A table of crystals of four elements and their mean nearest-neighbour distance and formation energy

This table covers 13 crystals of four elements. Its columns show the mean nearest-neighbour distance and formation energy. Each value is the result of a calculation with r2SCAN, done in VASP.

| crystal | structure | mean nearest-neighbour distance (Å) | formation energy (eV/atom) |
|---|---|---|---|
| LaAl2Bi5O12 | Cm | 2.0135 | -2.097 |
| ZrTi2Pb3O9 | Cmmm | 2.0952 | -2.610 |
| La2ScInO6 | P4/mmm | 2.2045 | -3.119 |
| HfTaNb2N4 | P4mm | 2.2071 | -1.349 |
| WMoSiC | P3m1 | 2.2874 | -0.037 |
| NaLiTa2Se6 | Amm2 | 2.4681 | -0.848 |
| MgZnCd2Se4 | Imm2 | 2.5402 | -0.936 |
| AlIn3Ag4Se8 | C2 | 2.5505 | -0.582 |
| HfTiNb2Si8 | P2 | 2.5604 | -0.501 |
| TaNbWSi6 | I4mm | 2.6340 | -0.363 |
| In3CuSb2Se2 | P-4m2 | 2.6510 | -0.352 |
| MgCd2Hg3Te6 | P3m1 | 2.8311 | -0.456 |
| Hf4AlGaPt2 | Pmmm | 2.8804 | -0.709 |

The formation energy and the mean nearest-neighbour distance tend to rise together. Where the formation energy is higher, the mean nearest-neighbour distance is usually larger too. Not every crystal fits. WMoSiC has a higher formation energy than Hf4AlGaPt2, -0.037 eV/atom against -0.709 eV/atom. Yet its mean nearest-neighbour distance is smaller, 2.2874 Å against 2.8804 Å. The mean nearest-neighbour distance ranges from 2.0135 Å for LaAl2Bi5O12 up to 2.8804 Å for Hf4AlGaPt2.